This entry collects net spin moment per atom and band gap on the k-point mesh of 11 crystals of three elements. We calculated everything with r2SCAN, using VASP 6.6.1. The crystal structures were relaxed beforehand with PBE+U. Gaps under 0.1 eV are given as zero. The column for mean atomic mass is just taken from the formula, no calculation involved.

```
crystal     structure  net moment per atom (μB)  mean atomic mass (u)  gap on the k-point mesh (eV)
V4Co2O13         C2/m                       0.0                 27.87                          0.00
SrVF5            C2/c                       0.0                 33.36                          1.11
Ba4MnO5          I4/m                       0.0                 68.43                          1.87
La4NiO7          C2/m                       0.0                 60.53                          0.68
Mn4PdO5          P2/m                       0.0                 40.62                          0.00
Sr3Ni10O17       C2/m                       0.1                 37.39                          0.00
Li2VF5           C2/c                       0.2                 19.98                          0.99
Mg2CoF6         P-31c                       0.3                 24.61                          2.03
NiCu3O3          R-3c                       0.4                 42.48                          0.00
Sr4V6O13        I-43m                       0.5                 37.57                          0.45
V9Ag3O16        P-4m2                       0.6                 37.07                          0.00
```

In this table, net spin moment per atom and mean atomic mass don't show any clear relation.